**Table of outward shift of the neighbours, maximum shift of a host atom and defect formation energy: point defects in crystals that contain bismuth**

The outward shift of the neighbours, maximum shift of a host atom and defect formation energy of 8 point defects in crystals that contain bismuth were computed in the unnamed code at the r2SCAN level and are listed here.

```
crystal,crystal structure,defect,mean outward shift of neighbours (Å),max. shift of a host atom (Å),defect formation energy (eV)
Ag4SnBi,F-43m,"Sn vacancy, cell of 23 atoms",-0.1,0.698,0.246
SrAgBiSe3,P2_1/m,"Se vacancy (next to 1 Ag, 2 Bi and 3 Sr), cell of 23 atoms",-0.1,0.575,2.084
NaTi2BiO6,R3,"Bi-on-Ti antisite (6-fold site), cell of 40 atoms",0.2,0.363,8.220
GaBi,zinc blende,"Ga-on-Bi antisite, cell of 32 atoms",-0.3,0.274,0.498
Ca6SiBiN2,Fm-3m,"Ca vacancy, cell of 39 atoms",0.1,0.163,4.205
YPdBi,half-Heusler,"Y-on-Bi antisite, cell of 24 atoms",-0.1,0.090,2.882
Bi2SO2,I4/mmm,"S vacancy, cell of 24 atoms",0.0,0.069,3.118
LaBiTeO2,I4mm,"Bi-on-La antisite, cell of 25 atoms",0.0,0.056,5.777
```

Of all entries, the Bi-on-Ti antisite in NaTi2BiO6 reaches the largest outward shift of the neighbours (0.2 Å) and the Ga-on-Bi antisite in GaBi the smallest (-0.3 Å). Where the outward shift of the neighbours is larger, the defect formation energy is usually higher too.

Compare the Sn vacancy in Ag4SnBi with the Ga-on-Bi antisite in GaBi: the outward shift of the neighbours is -0.1 Å against -0.3 Å, while the defect formation energy is 0.246 eV against 0.498 eV, so the Sn vacancy in Ag4SnBi has the lower defect formation energy despite the larger outward shift of the neighbours. Split by whether they contain oxygen, the crystals differ in mean outward shift of the neighbours: 0.1 Å for those 3, -0.1 Å for the others.

All defects are neutral, with energies given for atoms exchanged with the pure elements.